Calculations with AM05 in SIESTA gave Fermi velocity and lattice parameter a for 14 crystals with the fcc structure. The table collects the results.

| crystal | mean Fermi velocity (×10⁵ m/s) | a (Å) |
|---|---|---|
| Ni | 2.852 | 3.4625 |
| Co | 3.701 | 3.4629 |
| Cu | 11.354 | 3.5499 |
| Rh | 6.174 | 3.7801 |
| Al | 14.801 | 3.9848 |
| Ti | 3.510 | 4.0676 |
| Ag | 14.545 | 4.0682 |
| Au | 13.813 | 4.0996 |
| Li | 7.987 | 4.3181 |
| Hf | 4.880 | 4.4151 |
| Zr | 5.050 | 4.4768 |
| Mg | 11.534 | 4.4904 |
| Sc | 2.707 | 4.5649 |
| Pb | 14.345 | 4.9890 |

Of the crystals in the table, Pb has the largest lattice parameter a, at 4.9890 Å. The smallest lattice parameter a belongs to Ni, at 3.4625 Å. In this table the Fermi velocity and the lattice parameter a show no clear relation. For Ag the Fermi velocity is 14.545 ×10⁵ m/s, close to the 14.345 ×10⁵ m/s of Pb. The lattice parameter a of Ag, 4.0682 Å, differs clearly from the 4.9890 Å of Pb.